### Computed values of longitudinal speed of sound, Debye temperature and maximum zone-centre phonon frequency without LO shift for crystals of space group P-43m

This table records the longitudinal speed of sound, Debye temperature and maximum zone-centre phonon frequency without LO shift calculated for 10 crystals of space group P-43m. VASP was used with PBEsol throughout.

```
crystal      longitudinal speed of sound (km/s)  elastic Debye temperature (K)  max. phonon at Γ, no LO shift (cm⁻¹)
Ge3C5                                     9.031                         858.73                                830.59
Mg4TiN4                                   8.932                         734.84                                625.32
Be4Se3O                                   6.564                         535.49                                645.27
Zn3CdS4                                   5.016                         306.39                                319.07
Ti4PdPt3Sn4                               4.819                         305.58                                261.19
In4AsP3                                   4.583                         278.24                                309.76
AlGa3Sb4                                  4.235                         261.41                                313.20
NaSrIn3P4                                 4.044                         191.90                                362.04
Mn4Se3S                                   3.553                         204.95                                283.14
Hg3PbTe4                                  2.427                          80.30                                120.71
```

- The calculated maximum zone-centre phonon frequency without LO shift was highest for Ge3C5 (830.59 cm⁻¹) and lowest for Hg3PbTe4 (120.71 cm⁻¹).
- In most cases, a higher maximum zone-centre phonon frequency without LO shift went with a higher longitudinal speed of sound.
- The tendency did not hold for NaSrIn3P4 and Ti4PdPt3Sn4. NaSrIn3P4 had a maximum zone-centre phonon frequency without LO shift of 362.04 cm⁻¹ and a longitudinal speed of sound of 4.044 km/s, while Ti4PdPt3Sn4 had 261.19 cm⁻¹ and 4.819 km/s, so the higher maximum zone-centre phonon frequency without LO shift came with the lower longitudinal speed of sound.